Crystals that contain scandium: effective hole mass, effective electron mass and band gap

For 10 crystals that contain scandium, the effective hole mass, effective electron mass and band gap were calculated with r2SCAN, using GPAW. The results are collected in the table that follows. Relaxation of the crystal structures preceded these calculations and was carried out with PBEsol. The mean atomic mass in the table is not a result of the calculations. It follows directly from the chemical formula.

| crystal | structure | mean atomic mass (u) | hole mass (mₑ) | electron mass (mₑ) | band gap (eV) |
|---|---|---|---|---|---|
| LaScO3 | P3m1 | 46.4 | 2.02 | 1.02 | 4.0 |
| Y3Sc2InN6 | P2/m | 46.3 | 0.52 | 0.30 | 1.0 |
| YScN2 | P3m1 | 40.5 | 0.46 | 0.66 | 1.6 |
| ScAlInN3 | P3m1 | 38.1 | 0.71 | 0.58 | 2.1 |
| Sc2AlInN4 | Pmmm | 36.0 | 0.41 | 0.33 | 1.3 |
| ScGaN2 | R3m | 35.7 | 0.82 | 0.23 | 2.7 |
| ScAl2InN4 | P3m1 | 33.7 | 0.77 | 0.31 | 2.1 |
| ScAlGa2N4 | P-4m2 | 33.4 | 0.90 | 0.31 | 2.8 |
| Sc2GaBN4 | Pm | 28.3 | 1.09 | 0.83 | 2.3 |
| Sc2AlN3 | I-4m2 | 26.5 | 4.66 | 0.68 | 2.5 |

A larger band gap usually goes along with a larger effective hole mass, although the pattern is not strict. The tendency does not hold everywhere. For ScGaN2, the band gap is 2.7 eV, above the 2.3 eV of Sc2GaBN4, but the effective hole mass of ScGaN2, 0.82 mₑ, is smaller than that of Sc2GaBN4, 1.09 mₑ. ScAlGa2N4 and Sc2AlN3 form another exception: ScAlGa2N4 has the larger band gap (2.8 eV against 2.5 eV), yet its effective hole mass of 0.90 mₑ is smaller than the 4.66 mₑ of Sc2AlN3. A mean band gap of 1.6 eV is found for the 4 entries that contain indium, compared with 2.6 eV for the rest.